## Densities of states near the Fermi level across a set of crystals that contain oxygen

What follows is a table of 9 crystals that contain oxygen together with their densities of states near the Fermi level. The values are not measured but calculated, using r2SCAN+rVV10 as implemented in VASP 6.6.1. The mean atomic mass is listed alongside the calculated values, although it follows simply from the composition given by the formula.

```
crystal                    mean atomic mass (u)  DOS within 0.2 eV of the Fermi level (states/eV per atom)
CO2 (fluorite)                            14.67                                                      0.629
LiTiO3 (P4mm)                             20.56                                                      0.478
KTiO3 (P4mm)                              26.99                                                      0.511
GeSnCl2O2 (P4mm)                          49.04                                                      0.408
BaAl2PbO6 (P4/mmm)                        49.45                                                      0.455
GaAgO2 (P4/mmm)                           52.40                                                      0.404
BaNbO3 (cubic perovskite)                 55.65                                                      0.259
CuSn3O4 (Amm2)                            60.46                                                      0.226
PtIrO4 (P-3m1)                            75.22                                                      0.433
```

The highest density of states near the Fermi level in the table belongs to CO2 and the lowest to CuSn3O4, the two values being 0.629 states/eV per atom and 0.226 states/eV per atom. A tendency can be seen between the two properties, in that a higher mean atomic mass usually comes with a lower density of states near the Fermi level. A departure from this tendency is seen for PtIrO4 and GaAgO2. Of the two, PtIrO4 has the higher mean atomic mass, 75.22 u compared with 52.40 u, whereas its density of states near the Fermi level, 0.433 states/eV per atom, is higher than the 0.404 states/eV per atom of GaAgO2.